We calculated ionisation energy and band gap for 7 films that contain rubidium. The runs used PBEsol in GPAW 26.7.0. Results are in the table. Structures were not relaxed in these runs. They had been relaxed earlier with PBE.

| crystal | crystal structure | film | ionisation energy (eV) | band gap (eV) |
|---|---|---|---|---|
| CsRbPtCl6(110) | F-43m | 14.7 Å | 6.785 | 1.80 |
| Rb2TiCl6(111) | Fm-3m | 17.7 Å | 6.700 | 2.18 |
| Rb2SnBr6(111) | Fm-3m | 12.7 Å | 6.305 | 1.44 |
| Rb2KI3(001) | – | 11 Å, Rb at the surface | 5.526 | 3.87 |
| CsRbICl(11-20) | R3m | 10.2 Å | 5.184 | 3.53 |
| RbLuSe2(11-20) | R-3m | 8.3 Å | 4.473 | 2.09 |
| RbAlO2(100) | Pna2_1 | 8.5 Å | 2.757 | 2.06 |

Rb2KI3(001) has the largest band gap in the table, at 3.87 eV. Rb2SnBr6(111) has the smallest, at 1.44 eV. In this table the ionisation energy and the band gap show no clear relation.